# Exercise: density of states near the Fermi level and work function of films that contain niobium

We consider 9 films that contain niobium. For each of them, density of states near the Fermi level and work function were calculated with LDA, using Quantum ESPRESSO 7.5. All crystal structures had been optimized with PBE before the calculations.

\begin{tabular}{lrrrr}
\hline
crystal & crystal structure & film & DOS within 0.2 eV of the Fermi level (states/eV per atom) & work function (eV) \\
\hline
Ta2NbC3(001) & I4/mmm & 20.2 Å & 0.313 & 4.14 \\
NbWMoSi6(001) & – & 10 Å, Nb at the surface & 0.488 & 4.94 \\
ZrNb2N3(11-20) & – & 9 Å, Zr at the surface & 0.550 & 3.87 \\
TaNbAsP(010) & Imm2 & 10.3 Å & 0.571 & 4.87 \\
NbN(11-20) & – & 9 Å, Nb at the surface & 0.577 & 4.35 \\
ScNbB2(100) & Pmn2\_1 & 9.5 Å & 0.600 & 3.80 \\
TaNb2Si6(0001) & – & 13 Å, Ta at the surface & 0.681 & 4.48 \\
NbMo5(100) & – & 8 Å, Mo at the surface & 0.874 & 4.26 \\
NbAu(110) & – & 9 Å, Au at the surface & 0.910 & 5.03 \\
\hline
\end{tabular}

The density of states near the Fermi level ranges from 0.313 states/eV per atom for Ta2NbC3(001) to 0.910 states/eV per atom for NbAu(110). So NbAu(110) has the highest value, and Ta2NbC3(001) has the lowest. Sorting by the density of states near the Fermi level does not put the work function in any clear order. The two quantities appear unrelated here.